Computed density and Fermi velocity for a set of crystals of space group Pmm2

The table holds density and Fermi velocity for 12 crystals of space group Pmm2. The values come from LDA calculations run in CP2K 2026.2.

```
crystal   density (g/cm³)  mean Fermi velocity (×10⁵ m/s)
TiAl3               3.487                             4.7
InBSbAs             6.048                             6.8
InBSbP              5.588                             6.9
ZrMoPCl             6.427                             2.7
CsGaSeO             5.054                             3.5
ZrMoPI              6.956                             3.5
AlBAsN              4.438                             8.3
NaTiSeS             3.045                             1.4
MgCuPI              4.112                             3.5
ZrMoPBr             6.634                             2.5
MnFeTeSe            6.948                             3.8
Ge2SnAs             6.895                             9.8
```

Fermi velocity ranges from 1.4 ×10⁵ m/s for NaTiSeS to 9.8 ×10⁵ m/s for Ge2SnAs. Knowing the Fermi velocity of a crystal in this table says little about its density. Going down the group gives no monotonic change in Fermi velocity: ZrMoPCl 2.7 ×10⁵ m/s, ZrMoPBr 2.5 ×10⁵ m/s, ZrMoPI 3.5 ×10⁵ m/s. Averaged over the 3 crystals that contain arsenic, the Fermi velocity is 8.3 ×10⁵ m/s. For the remaining crystals it is 3.6 ×10⁵ m/s.